Table of elastic constant C13 and mean nearest-neighbour distance for crystals that contain titanium

Calculated values, SevenNet-l3i5 in SevenNet 0.13.0: elastic constant C13 and mean nearest-neighbour distance for 10 crystals that contain titanium, one row per crystal.

```
crystal,structure,C13 (GPa),mean nearest-neighbour distance (Å)
BaSrTi2S6,P4/mmm,52.4,2.60
Ti2Al5Co2Rh5,P4mm,190.2,2.57
TiAl2Ni,P3m1,111.8,2.57
LiTi2SbS6,R3,32.1,2.45
Zr5TiN6,P-3m1,179.5,2.27
TiTaNbC3,I4mm,130.4,2.20
Sr2ZrTiO6,P4/mmm,85.9,2.16
TiVCN,P4/mmm,163.7,2.09
BaSrTi2O6,R3m,38.5,2.06
TiNbO4,P-42_1m,152.3,2.01
```

Sorting by the elastic constant C13 does not bring the mean nearest-neighbour distance into any recognisable order. The mean nearest-neighbour distance of BaSrTi2S6, 2.60 Å, is the largest mean nearest-neighbour distance here, while that of TiNbO4, 2.01 Å, is the smallest mean nearest-neighbour distance.